None of the numbers below were measured. The band gaps of these 8 crystals of space group C2/m were calculated with PBE in PySCF 2.15.1. The structures themselves were not relaxed in these calculations. That step had been done earlier with PBEsol. The average atomic mass comes from the chemical formula rather than from the calculations.

| crystal | mean atomic mass (u) | band gap (eV) |
|---|---|---|
| TiSi3O8 | 22 | 1.7 |
| WMoSi4 | 65 | 0.0 |
| In | 115 | 0.0 |
| HfSi3O8 | 33 | 3.5 |
| WN | 99 | 0.0 |
| Bi | 209 | 0.0 |
| CuH4Cl2O2 | 19 | 1.3 |
| Si5Ge | 36 | 0.4 |

A larger band gap mostly comes with a lower mean atomic mass. The trend does not hold for HfSi3O8 and CuH4Cl2O2. With 3.5 eV against 1.3 eV, HfSi3O8 is the one whose band gap is larger, but its mean atomic mass is higher (33 u against 19 u). The 3 crystals that contain oxygen have a mean band gap of 2.2 eV, compared with 0.1 eV for the rest.